Results for crystals of two elements: volume per atom and density

The table below lists the volume per atom and density of 11 crystals of two elements, as calculated with r2SCAN in VASP. The mean atomic mass is not a calculated result. It follows directly from the chemical formula.

| crystal | volume per atom (Å³) | density (g/cm³) | mean atomic mass (u) |
|---|---|---|---|
| MgO2 (I4/mcm) | 8.5 | 3.65 | 18.77 |
| MgO (NiAs type) | 9.3 | 3.58 | 20.15 |
| Si2B (Pn-3m) | 15.6 | 2.38 | 22.33 |
| SiGe (CsCl type) | 16.5 | 5.06 | 50.36 |
| CeO2 (Immm) | 13.4 | 7.11 | 57.37 |
| TiCd (P4/nmm) | 18.9 | 7.06 | 80.14 |
| PtS2 (rutile) | 18.6 | 7.73 | 86.40 |
| PtS2 (fluorite) | 17.6 | 8.17 | 86.40 |
| InSe (R3m) | 29.8 | 5.39 | 96.90 |
| MoTe2 (P-1) | 27.0 | 7.20 | 117.05 |
| La3Sb (Cu3Au type) | 31.4 | 7.13 | 134.62 |

At 8.17 g/cm³, the density of PtS2 (fluorite) is the highest in this set. That of Si2B, at 2.38 g/cm³, is the lowest. The data indicate that mean atomic mass and density tend to increase together. A higher mean atomic mass is mostly accompanied by a higher density. The tendency is not followed by La3Sb and PtS2 (fluorite). Here La3Sb has the higher mean atomic mass, 134.62 u compared with 86.40 u, while its density of 7.13 g/cm³ is lower than the value of 8.17 g/cm³ for PtS2 (fluorite). Although the atoms of La3Sb are heavier, its density is lower than that of PtS2 (fluorite). This follows from the larger volume per atom: 31.4 Å³ for La3Sb and 17.6 Å³ for PtS2 (fluorite).